Lattice parameter a, density of states near the Fermi level and Fermi velocity of crystals of space group I4/mmm

Tabulated are calculated lattice parameter a, density of states near the Fermi level and Fermi velocity (RPBE, VASP 6.6.1) for 8 crystals of space group I4/mmm. The column of mean atomic mass follows directly from each formula.

| crystal | a (Å) | mean atomic mass (u) | DOS within 0.2 eV of the Fermi level (states/eV per atom) | mean Fermi velocity (×10⁵ m/s) |
|---|---|---|---|---|
| NiW2 | 3.228 | 142.1 | 1.4 | 2.0 |
| TiH2 | 3.222 | 16.6 | 0.4 | 2.2 |
| Al2Mo | 3.261 | 50.0 | 0.9 | 3.0 |
| Hf2Cd | 3.122 | 156.5 | 0.7 | 3.3 |
| MoGe2 | 3.357 | 80.4 | 0.3 | 3.8 |
| TaSi2 | 3.300 | 79.0 | 0.3 | 7.6 |
| Pt2Si | 3.987 | 139.4 | 0.3 | 10.4 |
| Al3In | 4.313 | 48.9 | 0.5 | 13.9 |

Crystals with a higher Fermi velocity mostly have a larger lattice parameter a as well. An exception is Hf2Cd: its Fermi velocity is higher than that of NiW2 (3.3 ×10⁵ m/s against 2.0 ×10⁵ m/s), yet its lattice parameter a is smaller (3.122 Å against 3.228 Å). Among these crystals, Al3In shows the highest Fermi velocity and NiW2 the lowest, with 13.9 ×10⁵ m/s and 2.0 ×10⁵ m/s.